### Crystals of space group Cmmm and their calculated density, formation energy and volume per atom

The density, formation energy and volume per atom given below for 11 crystals of space group Cmmm come from calculations with r2SCAN in the unnamed code.

| crystal | density (g/cm³) | formation energy (eV/atom) | volume per atom (Å³) |
|---|---|---|---|
| ZrTiNb2B8 | 6.1 | -0.920 | 9.3 |
| TaSbO5 | 4.9 | -2.019 | 18.4 |
| ZrSi3O8 | 4.7 | -2.894 | 9.0 |
| ZrInCdNi2 | 8.5 | -0.217 | 17.0 |
| LaZnNiSi | 6.4 | -0.603 | 18.9 |
| BaSrPb2O6 | 8.0 | -1.892 | 15.3 |
| TaNbAl6 | 5.8 | -0.430 | 15.7 |
| NbAl6Mo | 4.8 | -0.398 | 15.3 |
| FeNiH4 | 4.9 | 0.129 | 6.7 |
| Ca2NiH4 | 2.8 | -0.458 | 12.3 |
| Al3RhRu2 | 8.1 | -0.896 | 13.2 |

Sorting the crystals by formation energy gives no clear ordering of the density. Taken as a group, the 3 crystals that contain oxygen average -2.268 eV/atom in formation energy, against -0.474 eV/atom for all other entries.